The table holds the volume per atom and band gap of 7 crystals of space group C2. All values are my own calculations with PBE, run in CP2K.

```
crystal      volume per atom (Å³)  band gap (eV)
Ti2VCN2                       9.5          0.000
Al3Mo3SiGe2                  15.0          0.000
Ge2SnO6                      15.4          2.431
Cu3Au7                       16.4          0.000
Sc2B2S5O                     17.6          1.122
ScTaGePb3                    23.7          0.000
Ga3In4As7                    27.2          0.000
```

The volume per atom ranges from 9.5 Å³ for Ti2VCN2 to 27.2 Å³ for Ga3In4As7. In this set the band gap does not follow the volume per atom in any clear way. Band gaps calculated with PBE are usually smaller than measured ones.